Using GPAW with PBE, the minimum direct gap, ionisation energy and electron affinity were calculated for 8 sheets that contain selenium, and the results are gathered in the table. All calculations start from structures that had already been relaxed with rev-vdW-DF2.

| crystal | form | minimum direct gap (eV) | ionisation energy (eV) | electron affinity (eV) |
|---|---|---|---|---|
| B2SeC | 3 layers | 2.80 | 3.8 | 3.618 |
| WSe2 | turned 180°, Se over Se | 1.64 | 5.0 | 3.497 |
| MoSe2 | 3 layers | 1.43 | 5.1 | 4.037 |
| Ge2SeS | 4 layers | 1.12 | 4.7 | 3.570 |
| SnSe | single layer | 0.96 | 4.3 | 3.344 |
| ZrSe2 | 2 layers | 0.94 | 5.5 | 5.250 |
| PtSnP2Se6 | 2 layers | 0.83 | 5.1 | 4.333 |
| ZrSn2Se6 | single layer | 0.69 | 5.7 | 5.503 |

The ionisation energy spans from 3.8 eV for B2SeC up to 5.7 eV for ZrSn2Se6. Broadly, crystals with a higher ionisation energy also tend to have a larger electron affinity. Still, there are departures from the trend, such as WSe2 and B2SeC. Here WSe2 has the higher ionisation energy, at 5.0 eV against 3.8 eV, while its electron affinity is smaller, at 3.497 eV against 3.618 eV.